In this example, 11 crystals of space group Pm-3m that contain silver are compared. Their densities were calculated with PBE, using VASP 6.6.1. The mean atomic mass in the table is not a result of the calculations. It follows directly from the formula.

```
crystal	mean atomic mass (u)	density (g/cm³)
K3SrAg3	76	2.15
Ag3BiAs	122	6.59
LiAg4	88	5.29
Ag2I3	119	5.32
Ta4Ag	166	12.24
CsV3Ag	79	4.49
ZrGa3Ag	82	6.02
CsBe3Ag	54	4.27
RbCo3Ag	74	5.00
K4Ag	53	1.07
Ag3SF	75	6.48
```

Of all crystals in the table, Ta4Ag has the highest density, 12.24 g/cm³, while K4Ag has the lowest density, 1.07 g/cm³. A higher mean atomic mass mostly goes with a higher density in this table, but not in every case. The trend does not hold everywhere. Compared with Ag3SF, LiAg4 has a higher mean atomic mass (88 u against 75 u), but its density is lower (5.29 g/cm³ against 6.48 g/cm³). Heavier atoms are found in LiAg4 than in Ag3SF, and still LiAg4 has the lower density. The larger volume per atom accounts for this: 27.5 Å³ in LiAg4, against 19.2 Å³ in Ag3SF.